Listed below are 12 films that contain sodium with their electron affinity, surface energy and minimum direct gap, calculated in Quantum ESPRESSO 7.5 at the PBEsol level.

\begin{tabular}{lrrrrr}
\hline
crystal & crystal structure & film & electron affinity (eV) & surface energy (J/m²) & minimum direct gap (eV) \\
\hline
NaGaTe2(101) & I4/mcm & 15.5 Å & 4.2 & 0.40 & 0.77 \\
Na2Mg2SbAs(110) & Pmma & 6.7 Å & 3.6 & 0.60 & 0.68 \\
Na6BiSb(11-20) & P-6m2 & 10.7 Å & 3.2 & 0.36 & 0.29 \\
NaScSi2O6(001) & C2/c & 5.1 Å & 3.1 & 1.35 & 2.79 \\
NaNO2(100) & Imm2 & 3.5 Å & 2.9 & 0.15 & 2.95 \\
Na4TlBrCl4(11-20) & R-3m & 6.1 Å & 2.7 & 0.30 & 2.76 \\
Na3YCl6(11-20) & R-3 & 10.5 Å & 2.6 & 0.29 & 4.40 \\
NaBrO3(001) & P2\_13 & 6.7 Å & 2.4 & 0.19 & 4.39 \\
Na2SO4(010) & Fddd & 7.3 Å & 2.0 & 0.45 & 4.29 \\
NaCl(001) & rock salt & 14.0 Å & 1.7 & 0.17 & 5.01 \\
NaHO(010) & P2\_1/m & 6.7 Å & 1.5 & 0.41 & 2.82 \\
Na4H3F(110) & P4/mmm & 4.7 Å & 1.0 & 0.24 & 3.31 \\
\hline
\end{tabular}

In most cases, a larger electron affinity goes with a smaller minimum direct gap. Na3YCl6(11-20) and NaHO(010) depart from this tendency. The electron affinity of Na3YCl6(11-20) is larger (2.6 eV against 1.5 eV), but its minimum direct gap is larger (4.40 eV against 2.82 eV). NaGaTe2(101) and Na6BiSb(11-20) form another exception. Of the two, NaGaTe2(101) has the larger electron affinity, 4.2 eV against 3.2 eV, but its minimum direct gap of 0.77 eV is larger than the 0.29 eV of Na6BiSb(11-20). The minimum direct gap is largest for NaCl(001), at 5.01 eV, and smallest for Na6BiSb(11-20), at 0.29 eV. The 3 crystals that contain chlorine have a mean minimum direct gap of 4.06 eV, the others a mean of 2.48 eV.